## Crystals that contain germanium, band gap and effective electron mass from calculation

We report calculated band gap and effective electron mass for 9 crystals that contain germanium. Calculations used optB86b-vdW in VASP 6.6.1. Structural relaxation was performed with PBEsol before the property calculations. The mean atomic mass is not a calculated quantity. It follows directly from the chemical formula.

```
crystal     structure  band gap (eV)  electron mass (mₑ)  mean atomic mass (u)
Si4GeSnO12       C222          3.624                 0.8                    28
Ge2SiN4            Cc          2.495                 0.3                    33
Ca2ZrGeO6        Amm2          2.995                 0.4                    34
Ge3C5           P-43m          1.176                 0.4                    35
Mg2GeSnN4          Pc          1.848                 0.2                    37
Si7Ge3           Imm2          0.423                 0.2                    41
Ge3Sn3N8          P-6          0.763                 0.2                    49
Ba2ZrGeO6        Amm2          2.193                 0.4                    53
ZrGePb2O6        Amm2          2.508                 0.6                    67
```

The band gap ranges from 0.423 eV for Si7Ge3 to 3.624 eV for Si4GeSnO12. In most cases the effective electron mass is larger where the band gap is larger.

Ge2SiN4 deviates from this trend: its band gap (2.495 eV) exceeds that of Ge3C5 (1.176 eV), yet its effective electron mass (0.3 mₑ) is smaller than that of Ge3C5 (0.4 mₑ). Ge2SiN4 and ZrGePb2O6 have nearly equal band gap (2.495 eV and 2.508 eV) but clearly different effective electron mass (0.3 mₑ and 0.6 mₑ). The 4 crystals that contain oxygen have a mean band gap of 2.830 eV, against 1.341 eV for the remainder.